## Films that contain silicon compared by minimum direct gap and ionisation energy

Each row of the table is one of 10 films that contain silicon, and the columns give the minimum direct gap and ionisation energy. These values were obtained by calculation with TPSS in VASP. The geometry of each crystal comes from an earlier relaxation with PBE, a separate method.

```
crystal         crystal structure              film  minimum direct gap (eV)  ionisation energy (eV)
HfSiO4(10-10)              P6_3mc             5.1 Å                     4.74                     7.6
SiS2(110)                   I-42d             9.5 Å                     2.64                     6.8
TaSi2BiO8(100)              I-4m2            10.3 Å                     2.44                     6.6
SiO2(110)                  C222_1            13.2 Å                     1.79                     6.5
MgSiO3(0001)                  R-3            18.3 Å                     4.44                     5.1
SiC(110)              zinc blende  13.9 Å, H-capped                     1.73                     5.1
MgSiN2(110)                 I-42d             4.9 Å                     2.31                     5.0
Si3Ge(010)                 P2_1/m   7.8 Å, H-capped                     2.07                     4.9
SiGe2(100)                 Pmn2_1   8.0 Å, H-capped                     1.30                     4.6
SiGe(100)                    Pmma  15.8 Å, H-capped                     1.02                     4.5
```

- Start by finding the ends of the range. HfSiO4(10-10) has the highest ionisation energy in the table, 7.6 eV, and SiGe(100) has the lowest ionisation energy, 4.5 eV.
- A crystal with a larger minimum direct gap will, more often than not, also have a higher ionisation energy.
- Not every pair follows this rule. MgSiO3(0001) has a larger minimum direct gap than TaSi2BiO8(100) (4.44 eV against 2.44 eV), yet its ionisation energy is lower: 5.1 eV against 6.6 eV.
- MgSiN2(110) and SiO2(110) break the trend as well: MgSiN2(110) has the larger minimum direct gap (2.31 eV against 1.79 eV), yet its ionisation energy of 5.0 eV is lower than the 6.5 eV of SiO2(110).
- A mean ionisation energy of 4.7 eV for the 3 crystals that contain germanium stands against 6.1 eV for all the others.